**A table of Young's modulus and density for crystals that contain tin**

The table below lists the Young's modulus and density of 6 crystals that contain tin, all calculated with PBEsol in Quantum ESPRESSO.

```
crystal            structure  Young's modulus (GPa)  density (g/cm³)
CsSnBr3     cubic perovskite                     25              4.3
NaSnAs                P6_3mc                     44              4.4
SiSn                    Pmma                     81              4.6
Mg2SiSnN4                I-4                    196              4.3
ZrHfNi2Sn2             P-4m2                    205              9.3
BaSrTiSnO6             F-43m                    254              6.2
```

As a rule, crystals with a higher density also have a higher Young's modulus, though there are exceptions. Compare NaSnAs with Mg2SiSnN4. Although NaSnAs has the higher density of the two (4.4 g/cm³ and 4.3 g/cm³), its Young's modulus of 44 GPa is lower than the 196 GPa of Mg2SiSnN4. Of the crystals in the table, BaSrTiSnO6 has the highest Young's modulus, at 254 GPa, and CsSnBr3 has the lowest, at 25 GPa.